The mean nearest-neighbour distance, surface energy and work function shown for the following 12 films with (0001) faces were obtained by calculation, with PBEsol as the method and GPAW as the code.

| crystal | crystal structure | film | mean nearest-neighbour distance (Å) | surface energy (J/m²) | work function (eV) |
|---|---|---|---|---|---|
| Ag(0001) | hcp | 18.8 Å | 2.8489 | 1.01 | 4.6 |
| MoSi2(0001) | P6_222 | 4.4 Å | 2.5000 | 2.31 | 4.3 |
| Te(0001) | P3_121 | 10.0 Å | 2.7966 | 0.49 | 4.4 |
| Cu(0001) | hcp | 12.5 Å | 2.5211 | 1.62 | 5.0 |
| Ir3W(0001) | P6_3/mmc | 4.4 Å | 2.5584 | 2.90 | 5.3 |
| CrSi2(0001) | P6_222 | 6.3 Å | 2.4034 | 2.15 | 4.3 |
| Rh(0001) | hcp | 19.5 Å | 2.6594 | 2.35 | 5.4 |
| W4Mo(0001) | R-3m | 4.6 Å | 2.4790 | 3.85 | 4.0 |
| Zr(0001) | P6/mmm | 8.3 Å | 2.9411 | 2.21 | 3.5 |
| WSi2(0001) | P6_222 | 4.4 Å | 2.5301 | 2.34 | 4.5 |
| CuAu2(0001) | P-3m1 | 19.9 Å | 2.6633 | 0.83 | 4.9 |
| Al(0001) | P6_3/mmc | 7.0 Å | 2.8367 | 0.93 | 4.0 |

No clear trend links the work function to the surface energy in the data shown.